The following table summarises calculated minimum direct gap and volume per atom for 17 crystals that contain oxygen, obtained with LDA in Quantum ESPRESSO. The mean atomic mass listed in the table is obtained from the formula, not from the calculations.

```
crystal,structure,minimum direct gap (eV),mean atomic mass (u),volume per atom (Å³)
CsLaO2,P4mm,1.290,75.95,20.460
Na3AgO2,R-3m,1.653,34.81,18.662
BaSrO2,R-3m,2.370,64.24,18.213
Ba2TaBiO6,Fm-3m,2.551,76.06,15.305
LaVO4,I4_1/amd,3.061,42.31,14.551
LaYO3,P2_1/m,4.103,55.16,14.204
NaZrNbPbO6,F-43m,2.522,51.03,13.004
BaTiO3,Amm2,2.232,46.64,12.379
LaTaO4,P-4m2,2.388,63.98,11.994
HfGeO4,I-4m2,3.593,52.52,11.978
NaGaO2,R-3m,1.493,31.18,11.822
Zr2SiGeO8,I-4m2,5.028,34.26,11.075
YTaO4,P-4m2,2.812,55.64,10.934
Zr3TiO8,Pmm2,2.868,37.46,10.488
LiNbO3,R-3c,2.695,29.57,10.296
LiAlO2,P4_12_12,4.830,16.48,10.105
CaBe3O8,R-3,2.151,16.26,7.465
```

On the whole, the mean atomic mass follows the volume per atom, with crystals of larger volume per atom mostly showing a higher mean atomic mass. A counterexample is provided by Na3AgO2, whose volume per atom of 18.662 Å³ is larger than the 11.994 Å³ of LaTaO4, while its mean atomic mass of 34.81 u is lower than that of LaTaO4, which is 63.98 u. For LaTaO4 and NaGaO2, the volume per atom takes almost the same value (11.994 Å³ and 11.822 Å³), whereas the mean atomic mass clearly does not (63.98 u and 31.18 u). The volume per atom ranges from 7.465 Å³ for CaBe3O8 to 20.460 Å³ for CsLaO2.